What you see in the table are the formation energy and density of states near the Fermi level of 9 crystals that contain mercury, calculated with r2SCAN using VASP. The column with the mean atomic mass needs no calculation at all. You can read it off the formula.

| crystal | mean atomic mass (u) | formation energy (eV/atom) | DOS within 0.2 eV of the Fermi level (states/eV per atom) |
|---|---|---|---|
| CsHgMoS4 (F-43m) | 79.7 | -0.4473 | 0.58 |
| Ga5Hg (P-6m2) | 91.5 | 0.1736 | 0.37 |
| HgPbTe2 (R-3m) | 165.7 | -0.2408 | 0.31 |
| HgSe (P6_3/mmc) | 139.8 | -0.1328 | 0.27 |
| Hg2SnPbS4 (Cmmm) | 106.9 | -0.2937 | 0.23 |
| NaHgF2 (R-3m) | 65.4 | -1.9389 | 0.21 |
| CsHgBr3 (cubic perovskite) | 114.6 | -1.2706 | 0.15 |
| KHgBr3 (cubic perovskite) | 95.9 | -1.1604 | 0.15 |
| Cs2HgPBr6 (P4/mmm) | 97.7 | -1.1426 | 0.12 |

Roughly speaking, the crystals that have the higher density of states near the Fermi level are also the ones with the higher formation energy, though there are exceptions. Not every pair fits. For CsHgMoS4 the density of states near the Fermi level is 0.58 states/eV per atom and for HgSe it is 0.27 states/eV per atom, so CsHgMoS4 is ahead there. Its formation energy, however, is lower: -0.4473 eV/atom for CsHgMoS4, -0.1328 eV/atom for HgSe. There is a further exception when you compare NaHgF2 with Cs2HgPBr6. The density of states near the Fermi level of NaHgF2 is higher (0.21 states/eV per atom versus 0.12 states/eV per atom). Its formation energy is nevertheless lower, -1.9389 eV/atom against -1.1426 eV/atom for Cs2HgPBr6.